Crystals that contain iron: maximum atomic spin moments

Calculations with r2SCAN in the unnamed plane-wave code give the maximum atomic spin moments of the 18 crystals that contain iron shown in the table. All structures had been relaxed with PBEsol before these calculations were made. The mean atomic mass follows from the formula alone and is not computed.

| crystal | structure | mean atomic mass (u) | max. spin moment of an atom (μB) |
|---|---|---|---|
| MnFePt6 | I4/mmm | 160.16 | 4.1 |
| RbFeF4 | P4/mmm | 36.22 | 3.9 |
| Li2FeCoO4 | R-3m | 24.08 | 3.8 |
| Fe4S3F5 | Cmcm | 34.55 | 3.6 |
| MnFe2Ni8Pt | Pmm2 | 69.27 | 3.6 |
| FePd6Pt | Cmcm | 111.18 | 3.6 |
| FeNi6Pt | P4/mmm | 75.39 | 3.1 |
| Fe6Ni3IrRu2 | Cmmm | 75.46 | 3.1 |
| Cr2FeS4 | spinel | 41.15 | 3.1 |
| Fe9CoPt2 | P2/m | 79.31 | 3.0 |
| Fe2Ni | C2/m | 56.79 | 2.8 |
| FeCo2Ni | P3m1 | 58.10 | 2.8 |
| FeCo | R-3m | 57.39 | 2.4 |
| MnFe3Co4B4 | Amm2 | 41.79 | 2.4 |
| ScFeBC | P4mm | 30.91 | 1.9 |
| LuFeBC | P4mm | 63.41 | 1.9 |
| ZnFeSb2 | P-3m1 | 91.19 | 1.7 |
| MnFeP2 | Pmc2_1 | 43.18 | 1.4 |

At one end of the maximum atomic spin moment range stands MnFePt6 with 4.1 μB. At the other end stands MnFeP2 with 1.4 μB. Within this set, the mean atomic mass does not follow the maximum atomic spin moment in any clear way. For the 3 entries that contain boron, the maximum atomic spin moment averages 2.1 μB. For all other entries it averages 3.1 μB. Calculations of this type do not establish that all of these crystals can be made, and some have never been more than a model.